Calculated density, mean nearest-neighbour distance and Fermi velocity for crystals of space group R-3m

Listed below are the density, mean nearest-neighbour distance and Fermi velocity of 8 crystals of space group R-3m. The values were calculated with VASP at the r2SCAN level.

| crystal | density (g/cm³) | mean nearest-neighbour distance (Å) | mean Fermi velocity (×10⁵ m/s) |
|---|---|---|---|
| VMoC2 | 7.337 | 2.113 | 5.31 |
| W2N | 17.422 | 2.171 | 3.99 |
| VGaS2 | 4.283 | 2.420 | 4.46 |
| VGaSe2 | 5.513 | 2.572 | 4.32 |
| PtIr | 21.736 | 2.747 | 5.00 |
| HgAsSe2 | 7.764 | 2.801 | 7.52 |
| Zn2BiBr | 7.016 | 2.871 | 8.47 |
| Cd2SbBr | 6.271 | 2.982 | 7.08 |

As a general tendency, crystals whose mean nearest-neighbour distance is larger also have a higher Fermi velocity. An exception is provided by VGaSe2 and VMoC2: VGaSe2 has the larger mean nearest-neighbour distance (2.572 Å against 2.113 Å), yet its Fermi velocity is lower (4.32 ×10⁵ m/s against 5.31 ×10⁵ m/s). Among the crystals listed, Cd2SbBr exhibits the largest mean nearest-neighbour distance, at 2.982 Å, while VMoC2 exhibits the smallest, at 2.113 Å.